Table of volume per atom and minimum optical phonon frequency: crystals of the Cu3Au type

Calculated values of volume per atom and minimum optical phonon frequency follow for 9 crystals of the Cu3Au type. Method: EAM. Program: LAMMPS. The mean atomic mass comes from the formula, not from the calculations.

| crystal | mean atomic mass (u) | volume per atom (Å³) | min. optical phonon at Γ (cm⁻¹) |
|---|---|---|---|
| AgAu3 | 174.7 | 16.8 | 84.39 |
| Ta3Ag | 162.7 | 18.0 | 93.43 |
| AuPd3 | 129.1 | 15.3 | 111.06 |
| Al3Au | 69.5 | 16.8 | 117.60 |
| FePd3 | 93.8 | 14.0 | 134.74 |
| Cu3Pt | 96.4 | 11.8 | 143.01 |
| Ti3Cu | 51.8 | 16.4 | 158.19 |
| Ni3Pd | 70.6 | 12.0 | 160.16 |
| MgTi3 | 42.0 | 19.0 | 178.53 |

Of the crystals listed, MgTi3 has the largest volume per atom (19.0 Å³). The smallest belongs to Cu3Pt (11.8 Å³). In this set, the volume per atom does not follow the minimum optical phonon frequency in any clear way. Mean volume per atom: 13.8 Å³ for the 3 crystals that contain palladium, 16.5 Å³ for the rest.